## Crystals of space group P4/mmm: band gap and density

I calculated the band gap and density of 14 crystals of space group P4/mmm with PBE+D3, running CP2K 2026.2, and set out the values in the table below. The mean atomic mass in the table is not a result of the calculations. It follows directly from the chemical formula.

```json
[
  {"crystal": "LaLuSn6", "mean atomic mass (u)": 128.27, "band gap (eV)": 0.000, "density (g/cm³)": 7.975},
  {"crystal": "NaLaBiI", "mean atomic mass (u)": 124.44, "band gap (eV)": 0.000, "density (g/cm³)": 5.940},
  {"crystal": "NaBiSe2", "mean atomic mass (u)": 97.48, "band gap (eV)": 0.000, "density (g/cm³)": 6.189},
  {"crystal": "InAs", "mean atomic mass (u)": 94.87, "band gap (eV)": 0.000, "density (g/cm³)": 6.579},
  {"crystal": "Rb2IBr", "mean atomic mass (u)": 94.44, "band gap (eV)": 3.089, "density (g/cm³)": 3.789},
  {"crystal": "GaAlSb2", "mean atomic mass (u)": 85.06, "band gap (eV)": 0.000, "density (g/cm³)": 5.914},
  {"crystal": "BaPbSO2", "mean atomic mass (u)": 81.72, "band gap (eV)": 0.000, "density (g/cm³)": 6.474},
  {"crystal": "Ba2CuHgO4", "mean atomic mass (u)": 75.35, "band gap (eV)": 0.000, "density (g/cm³)": 6.595},
  {"crystal": "BaSnSO2", "mean atomic mass (u)": 64.02, "band gap (eV)": 0.000, "density (g/cm³)": 5.720},
  {"crystal": "Zn4As2S", "mean atomic mass (u)": 63.35, "band gap (eV)": 0.000, "density (g/cm³)": 5.444},
  {"crystal": "Cs2LiSbCl6", "mean atomic mass (u)": 60.72, "band gap (eV)": 0.449, "density (g/cm³)": 3.235},
  {"crystal": "NaAgO", "mean atomic mass (u)": 48.95, "band gap (eV)": 0.000, "density (g/cm³)": 5.489},
  {"crystal": "Mg3ZnSe2S2", "mean atomic mass (u)": 45.04, "band gap (eV)": 0.000, "density (g/cm³)": 3.931},
  {"crystal": "CaMgO2", "mean atomic mass (u)": 24.10, "band gap (eV)": 2.982, "density (g/cm³)": 3.308}
]
```

The density ranges from 3.235 g/cm³ for Cs2LiSbCl6 to 7.975 g/cm³ for LaLuSn6. By and large, band gap and density run against each other in this table. Consider Rb2IBr and Cs2LiSbCl6. The band gap is 3.089 eV for Rb2IBr and 0.449 eV for Cs2LiSbCl6, so Rb2IBr has the larger band gap. Its density, however, is higher: 3.789 g/cm³, as against 3.235 g/cm³.

Whether all of these crystals can be synthesised is not something these calculations reveal, and some of them exist only on paper.